# Crystals that contain oxygen and their effective electron mass, formation energy and band gap

We ran r2SCAN calculations in GPAW on 10 crystals that contain oxygen, and what you see in the table are the resulting effective electron mass, formation energy and band gap. Keep in mind that the mean atomic mass comes from the formula, not from the calculations. Some of these crystals exist only on paper, and calculations like these cannot tell us which of them can be made.

| crystal | structure | electron mass (mₑ) | formation energy (eV/atom) | band gap (eV) | mean atomic mass (u) |
|---|---|---|---|---|---|
| Hf2N2O | C2/c | 0.8 | −2.4015 | 2.5 | 80.2 |
| Zr2HfPb3O9 | P3m1 | 0.4 | −2.7355 | 3.5 | 75.1 |
| Sr2HfPbO6 | I4/m | 0.4 | −2.7754 | 3.1 | 65.7 |
| Lu2TaNbO8 | I-4m2 | 1.1 | −3.3449 | 4.8 | 62.6 |
| YTaO4 | Cmmm | 0.9 | −3.4165 | 3.2 | 55.6 |
| SrTi2PbO6 | Fm-3m | 0.7 | −2.9675 | 2.3 | 48.7 |
| Zn3CdO4 | Cm | 0.1 | −1.4802 | 0.7 | 46.6 |
| SnSiO4 | Cc | 0.5 | −2.1714 | 3.7 | 35.1 |
| YAlO3 | R-3c | 1.0 | −3.6019 | 5.7 | 32.8 |
| Si3GeN4O2 | P1 | 0.5 | −1.4785 | 4.9 | 24.5 |

There's a tendency here in the other direction. Where the effective electron mass is larger, the formation energy is usually lower. Not every crystal fits, though. Hf2N2O has an effective electron mass of 0.8 mₑ against 0.4 mₑ for Sr2HfPbO6, but its formation energy, at −2.4015 eV/atom, is higher than the −2.7754 eV/atom of Sr2HfPbO6. The formation energy spans from −3.6019 eV/atom for YAlO3 up to −1.4785 eV/atom for Si3GeN4O2.